Each row of the table below is one of 12 crystals that contain magnesium. The columns give the elastic constant C13, density, mean nearest-neighbour distance and elastic constant C11, which we calculated with PBEsol in VASP 6.6.1.

| crystal | structure | C13 (GPa) | density (g/cm³) | mean nearest-neighbour distance (Å) | C11 (GPa) |
|---|---|---|---|---|---|
| MgPbN2 | R-3m | 56.14 | 8.7 | 2.3021 | 303.54 |
| MgAuAs | P6_3mc | 54.64 | 8.6 | 2.6869 | 107.62 |
| MgCdSn2O6 | R3 | 84.45 | 6.4 | 2.0715 | 276.93 |
| MgZn5O6 | P31m | 109.12 | 5.2 | 1.9719 | 201.28 |
| MgTe3 | P-42_1m | 11.67 | 5.2 | 2.8568 | 68.03 |
| Mg2HgTe2Se | P3m1 | 26.98 | 5.2 | 2.6908 | 63.79 |
| MgCdO2 | R3m | 80.33 | 5.0 | 2.0250 | 149.65 |
| MgGeO3 | R32 | 101.32 | 5.0 | 1.9331 | 323.20 |
| MgZnTe2 | P-4m2 | 35.61 | 4.7 | 2.6803 | 69.70 |
| MgZn2CdSe2S2 | P3m1 | 41.03 | 4.4 | 2.4142 | 89.79 |
| Mg4GeSn | P4/mmm | 27.59 | 3.4 | 2.8110 | 87.80 |
| CsMg4As2P | P4/mmm | 10.92 | 3.3 | 2.7766 | 83.04 |

Next we compared the elastic constant C11 with the elastic constant C13. Crystals with a higher elastic constant C11 mostly had a higher elastic constant C13 as well, though not in every case. Not all crystals followed this. Compared with MgZn5O6, MgPbN2 had a higher elastic constant C11, 303.54 GPa against 201.28 GPa, and still a lower elastic constant C13, 56.14 GPa against 109.12 GPa. The mean elastic constant C11 was 237.76 GPa for the 4 crystals that contain oxygen and 109.16 GPa for all the others.